### Table of elastic constant C12, heat capacity at 300 K and elastic constant C11 for crystals that contain cadmium

Listed are 12 crystals that contain cadmium with their elastic constant C12, heat capacity at 300 K and elastic constant C11, as calculated in UPET 0.3.1 with PET-OMAD-S.

```
crystal	C12 (GPa)	isobaric heat capacity at 300 K (J/(K·mol of atoms))	C11 (GPa)
CdGeAs2 (I-42d)	48.32	23.6	84
CdHgS2 (P-4m2)	38.39	23.4	86
Zn2CdSe2S (I-4m2)	31.55	23.6	101
ZnCd2HgS4 (P-4m2)	37.05	23.2	96
Hf2Cd (I4/mmm)	29.27	26.2	162
MgCd2S3 (P3m1)	47.58	22.9	86
MgCd2Te2Se (P3m1)	32.07	24.1	63
ZnCd2HgSe4 (P-4m2)	31.00	24.1	81
CdPb2Te3 (P-3m1)	31.39	25.5	64
MgCdSeS (P3m1)	47.00	23.1	74
ZnCdO2 (P3m1)	94.34	20.9	146
CdPb2S3 (P-3m1)	47.19	25.0	88
```

The heat capacity at 300 K ranged from 20.9 J/(K·mol of atoms) for ZnCdO2 to 26.2 J/(K·mol of atoms) for Hf2Cd. Where the heat capacity at 300 K was higher, the elastic constant C12 was mostly lower.

The comparison of CdPb2S3 with Zn2CdSe2S ran the other way. With 25.0 J/(K·mol of atoms) against 23.6 J/(K·mol of atoms), CdPb2S3 had the higher heat capacity at 300 K, yet its elastic constant C12 of 47.19 GPa was higher than the 31.55 GPa of Zn2CdSe2S. A further case was recorded for CdGeAs2 and MgCdSeS. Of the two, CdGeAs2 had the higher heat capacity at 300 K, at 23.6 J/(K·mol of atoms) against 23.1 J/(K·mol of atoms). Its elastic constant C12, however, was higher: 48.32 GPa for CdGeAs2 against 47.00 GPa for MgCdSeS. The 4 crystals that contain zinc had a mean heat capacity at 300 K of 22.9 J/(K·mol of atoms), the others one of 24.2 J/(K·mol of atoms).